This memo reports the mean nearest-neighbour distance, formation energy, density and density of states near the Fermi level of 14 crystals of space group I4/m. All values were calculated with PBE using CP2K.

```
crystal    mean nearest-neighbour distance (Å)  formation energy (eV/atom)  density (g/cm³)  DOS within 0.2 eV of the Fermi level (states/eV per atom)
Sb4N5                                    2.184                      0.9449              6.5                                                       0.29
Ni4Mo                                    2.540                     -0.0780              9.4                                                       1.07
Ni4W                                     2.539                     -0.1055             11.9                                                       0.95
NbNi4                                    2.529                     -0.1954              8.9                                                       1.18
Nb4N5                                    2.124                     -1.0609              7.1                                                       0.21
TiRuPb2O6                                2.143                     -1.6301              8.7                                                       0.59
ZrTi4N5                                  2.105                     -1.7052              5.7                                                       0.43
Sr2RuPbO6                                2.140                     -1.7357              6.5                                                       0.17
Sr2RuSnO6                                2.142                     -1.8791              6.1                                                       0.39
Li4NbO4                                  1.954                     -2.1417              3.1                                                       0.03
Ca2TiRuO6                                2.062                     -2.4678              4.6                                                       0.25
Sr2ZrRuO6                                2.148                     -2.5434              5.7                                                       0.27
Sr2TiNbO6                                2.148                     -3.0107              5.3                                                       0.22
Ca2TiTaO6                                2.089                     -3.0457              5.6                                                       0.26
```

Of the crystals in the table, Ni4Mo has the largest mean nearest-neighbour distance, at 2.540 Å, and Li4NbO4 has the smallest, at 1.954 Å. As a rule, though not without exceptions, the crystals with the higher density are also those with the larger mean nearest-neighbour distance. This does not hold for Nb4N5 and Sr2ZrRuO6. The density is 7.1 g/cm³ for Nb4N5 and 5.7 g/cm³ for Sr2ZrRuO6, whereas the mean nearest-neighbour distance is 2.124 Å for Nb4N5 and 2.148 Å for Sr2ZrRuO6, so that the mean nearest-neighbour distance of Nb4N5 is smaller.

As is usual for PBE, the volumes are slightly larger than measured. The densities are correspondingly slightly too low.